For 13 crystals that contain tantalum, the mean nearest-neighbour distance and density were computed with PBEsol in the unnamed code, and the results appear in the table. The mean atomic mass in the table was not a result of the calculations. It followed directly from the chemical formula.

```
crystal,structure,mean nearest-neighbour distance (Å),mean atomic mass (u),density (g/cm³)
TiTa,P3m1,2.8691,114.4,10.914
ScTaN2,P6_3/mmc,2.1932,63.5,10.000
TaNb7C2N2,Pm,2.1581,73.6,8.986
Ta4BC,I422,2.4271,124.4,15.870
Ta4Al3,P6/mmm,2.6296,115.0,11.676
ZrTa4,I4/m,2.8472,163.0,14.633
TiTa2Nb2N5,C2/m,2.1260,66.6,10.726
TaW2SiGe5,Cm,2.6709,104.4,11.596
Hf3Ti4TaSi8,Pm,2.5051,70.8,7.643
TaNbMo2,Heusler,2.7669,116.4,11.857
HfTaAl3C4,P-6m2,2.0681,54.3,7.973
Ta2WSi3,Cmcm,2.4943,105.0,10.939
Sc3Ta2N3O4,I-4m2,2.0215,50.2,6.814
```

The mean nearest-neighbour distance and the mean atomic mass tended to go up together in this table. A counterexample came from TaW2SiGe5 and Ta4BC: with 2.6709 Å the mean nearest-neighbour distance of TaW2SiGe5 was larger than the 2.4271 Å of Ta4BC, but its mean atomic mass of 104.4 u was lower than 124.4 u. The comparison of TiTa with TaNbMo2 turned up a further case. The mean nearest-neighbour distance of TiTa was larger (2.8691 Å versus 2.7669 Å), and yet the mean atomic mass of TiTa was lower (114.4 u versus 116.4 u). The mean nearest-neighbour distance hardly separated TiTa from ZrTa4 (2.8691 Å against 2.8472 Å). The mean atomic mass did, at 114.4 u against 163.0 u. At one end of the range was TiTa, with a mean nearest-neighbour distance of 2.8691 Å. At the other was Sc3Ta2N3O4, with 2.0215 Å.

It should be kept in mind that such calculations could not settle whether all of these crystals were makeable, as some existed only on paper.